# Table of band gap, formation energy, density and mean nearest-neighbour distance for crystals that contain potassium

Using VASP with PBE, I obtained band gap, formation energy, density and mean nearest-neighbour distance for 6 crystals that contain potassium. These are listed in the table.

```json
[
  {"crystal": "KSc2TaO6", "structure": "P4mm", "band gap (eV)": 1.935, "formation energy (eV/atom)": -2.8639, "density (g/cm³)": 5.1, "mean nearest-neighbour distance (Å)": 2.0862},
  {"crystal": "KLi2Ta2Nb2AgO12", "structure": "R3", "band gap (eV)": 2.421, "formation energy (eV/atom)": -2.4363, "density (g/cm³)": 6.0, "mean nearest-neighbour distance (Å)": 1.9880},
  {"crystal": "KTi2BiO6", "structure": "P4/mmm", "band gap (eV)": 1.809, "formation energy (eV/atom)": -2.4000, "density (g/cm³)": 6.0, "mean nearest-neighbour distance (Å)": 2.1133},
  {"crystal": "RbKCd2O3", "structure": "R-3m", "band gap (eV)": 0.000, "formation energy (eV/atom)": -0.7802, "density (g/cm³)": 3.2, "mean nearest-neighbour distance (Å)": 2.4385},
  {"crystal": "K8Ag2Au2Bi3Sb", "structure": "Cm", "band gap (eV)": 0.920, "formation energy (eV/atom)": -0.4107, "density (g/cm³)": 4.8, "mean nearest-neighbour distance (Å)": 3.1965},
  {"crystal": "KCu2AuO2", "structure": "Imm2", "band gap (eV)": 0.000, "formation energy (eV/atom)": -0.3948, "density (g/cm³)": 5.6, "mean nearest-neighbour distance (Å)": 2.0907}
]
```

On the whole, a higher formation energy goes with a smaller band gap in this table. KLi2Ta2Nb2AgO12 and KSc2TaO6 are an exception. KLi2Ta2Nb2AgO12 has the higher formation energy (-2.4363 eV/atom against -2.8639 eV/atom). Yet its band gap is larger, at 2.421 eV against 1.935 eV.